The data set covers 11 crystals that contain arsenic. Their formation energy and mean nearest-neighbour distance are computed values, from r2SCAN calculations run in VASP.

| crystal | formation energy (eV/atom) | mean nearest-neighbour distance (Å) |
|---|---|---|
| Ge3As4 (I-43d) | 0.167 | 2.47 |
| TaAs (rock salt) | -0.030 | 2.62 |
| SnAs2Se4 (I-4m2) | -0.050 | 2.69 |
| Zn2Si2SbAsP2 (P1) | -0.239 | 2.34 |
| AlGa4Sb2As3 (Cm) | -0.366 | 2.50 |
| Mo3As2P (P-62c) | -0.399 | 2.51 |
| AlIn5As6 (Cm) | -0.422 | 2.58 |
| V2AsC (P6_3/mmc) | -0.653 | 2.19 |
| Al2AsCNO (R-3m) | -0.709 | 1.97 |
| Nb2SbAsO10 (Pm) | -2.024 | 1.86 |
| Zr7As4O8 (P-1) | -2.552 | 2.21 |

There is a broad tendency for a higher formation energy to go with a larger mean nearest-neighbour distance. Ge3As4 and AlIn5As6 go against this tendency. The formation energy of Ge3As4 is higher (0.167 eV/atom compared with -0.422 eV/atom), but its mean nearest-neighbour distance, at 2.47 Å, is smaller than the 2.58 Å of AlIn5As6. Across the set, mean nearest-neighbour distance ranges from 1.86 Å for Nb2SbAsO10 to 2.69 Å for SnAs2Se4.